For 19 films with (001) faces that contain oxygen I ran PBE calculations in CP2K 2026.2 to get the band gap, ionisation energy and mean nearest-neighbour distance. The values are in the table.

| crystal | crystal structure | film | band gap (eV) | ionisation energy (eV) | mean nearest-neighbour distance (Å) |
|---|---|---|---|---|---|
| ZnO(001) | rock salt | 10.7 Å | 0.62 | 5.2 | 2.158 |
| Ti3S2O4(001) | – | 7 Å, S at the surface | 1.06 | 6.7 | 2.019 |
| Mg2CdO3(001) | – | 7 Å, Mg at the surface | 1.12 | 4.7 | 2.241 |
| TiO2(001) | – | 7 Å, O at the surface | 1.61 | 6.3 | 1.939 |
| TaNO(001) | P2_1/c | 10.1 Å | 1.96 | 7.0 | 1.960 |
| GeO2(001) | P4_2/mnm | 5.8 Å | 1.98 | 8.2 | 1.831 |
| SrCa2O3(001) | – | 14 Å, Sr at the surface | 2.18 | 2.7 | 2.389 |
| ZrTiO4(001) | P2/c | 10.2 Å | 2.32 | 6.2 | 1.933 |
| BiVO4(001) | I4_1/a | 5.9 Å | 2.59 | 7.4 | 1.831 |
| GeSnO4(001) | P2/c | 5.1 Å | 2.63 | 8.4 | 1.810 |
| Ca2MgO3(001) | – | 14 Å, Mg at the surface | 2.71 | 5.4 | 2.272 |
| ZrO2(001) | rutile | 8.1 Å | 3.01 | 5.2 | 2.023 |
| ScTaO4(001) | P2/c | 5.2 Å | 3.07 | 6.9 | 1.893 |
| PbCO3(001) | Pnma | 12.8 Å | 3.12 | 5.8 | 1.551 |
| Al2Ge2O7(001) | C2/c | 4.6 Å | 3.28 | 6.6 | 1.709 |
| HfGeO4(001) | I4_1/a | 7.8 Å | 3.42 | 7.5 | 1.852 |
| ZrGeO4(001) | I4_1/a | 7.9 Å | 3.58 | 7.5 | 1.857 |
| ZrSiO4(001) | I4_1/a | 13.3 Å | 3.98 | 7.5 | 1.746 |
| HfO2(001) | P2_1/c | 7.8 Å | 4.22 | 7.2 | 1.980 |

I see a tendency for the ionisation energy to be lower where the mean nearest-neighbour distance is larger. One exception is ZrGeO4(001): its mean nearest-neighbour distance is larger than that of PbCO3(001) (1.857 Å against 1.551 Å), yet its ionisation energy is higher (7.5 eV against 5.8 eV). The same kind of break shows up for HfGeO4(001) and Al2Ge2O7(001). With 1.852 Å, HfGeO4(001) has a larger mean nearest-neighbour distance than Al2Ge2O7(001) with 1.709 Å, but HfGeO4(001) ends up with the higher ionisation energy, 7.5 eV versus 6.6 eV.